# Exercise: maximum atomic spin moment and band gap on the k-point mesh for crystals of space group Pbam

We look at 9 crystals of space group Pbam. The table gives their maximum atomic spin moment and band gap on the k-point mesh. The values were calculated in VASP with PBE+U. A gap below 0.1 eV counts as zero.

| crystal | max. spin moment of an atom (μB) | gap on the k-point mesh (eV) |
|---|---|---|
| Ga2In2Ni2O9 | 1.5 | 0.00 |
| Gd2NiB10 | 6.9 | 0.00 |
| Gd2SnS5 | 6.9 | 0.11 |
| CsCrOF3 | 2.1 | 1.08 |
| V2In2Bi2O9 | 1.9 | 1.14 |
| Mn2Ga2Bi2O9 | 3.8 | 1.36 |
| Al2Fe2Co2O9 | 4.2 | 1.39 |
| Mn2Ga2Sb2O9 | 3.8 | 1.45 |
| MnHg2F4 | 4.7 | 1.58 |

Now group the crystals. Those that contain manganese number 3. Their band gap on the k-point mesh averages 1.46 eV, against 0.62 eV for the others. Sort the crystals by band gap on the k-point mesh. The maximum atomic spin moment then rises and falls without a clear trend.